We calculated volume per atom and maximum zone-centre phonon frequency without LO shift for 9 crystals of two elements. The method was SevenNet-0. The program was SevenNet. The results are listed below.

| crystal | structure | volume per atom (Å³) | max. phonon at Γ, no LO shift (cm⁻¹) |
|---|---|---|---|
| Sr3Bi4 | Fdd2 | 37.0 | 88 |
| NaAu2 | cubic Laves | 21.0 | 191 |
| CoW7 | C2/m | 15.6 | 200 |
| BaO | P6_3/mmc | 25.4 | 245 |
| MnNi3 | Cu3Au type | 11.3 | 272 |
| PdF2 | rutile | 14.3 | 310 |
| CrSi2 | P6_222 | 11.9 | 356 |
| V2C | Fd-3m | 10.9 | 607 |
| SiO2 | rutile | 8.0 | 964 |

The volumes per atom mostly run against the maximum zone-centre phonon frequencies without LO shift. A crystal with a higher maximum zone-centre phonon frequency without LO shift usually has a smaller volume per atom. BaO and NaAu2 run against this tendency. The maximum zone-centre phonon frequency without LO shift of BaO is higher, at 245 cm⁻¹ against 191 cm⁻¹. Yet its volume per atom is larger, at 25.4 Å³ against 21.0 Å³. The volume per atom ranges from 8.0 Å³ for SiO2 to 37.0 Å³ for Sr3Bi4.